### Crystals that contain chlorine: calculated net spin moment per atom and band gap

The table lists the net spin moment per atom and band gap of 6 crystals that contain chlorine, calculated with r2SCAN+rVV10 in VASP 6.6.1. These calculations start from structures relaxed with another method, rVV10. Mean atomic masses are taken from the formulas, while all other values are calculated.

```
crystal   structure  net moment per atom (μB)  band gap (eV)  mean atomic mass (u)
Ag2ReCl6        R-3                      0.33            1.4                  68.3
Au2ReCl6        R-3                      0.33            0.9                  88.1
MnCl2        P4/mmm                      1.67            0.2                  41.9
NiCl2        P4/mmm                      0.49            0.0                  43.2
FeCl2     CdI2 type                      1.33            0.0                  42.2
FeBrCl         P3m1                      1.33            0.0                  57.1
```

In this table, the net spin moment per atom tends to fall as the mean atomic mass rises. Against this tendency, FeBrCl combines a higher mean atomic mass than NiCl2 (57.1 u against 43.2 u) with a net spin moment per atom that is larger (1.33 μB against 0.49 μB).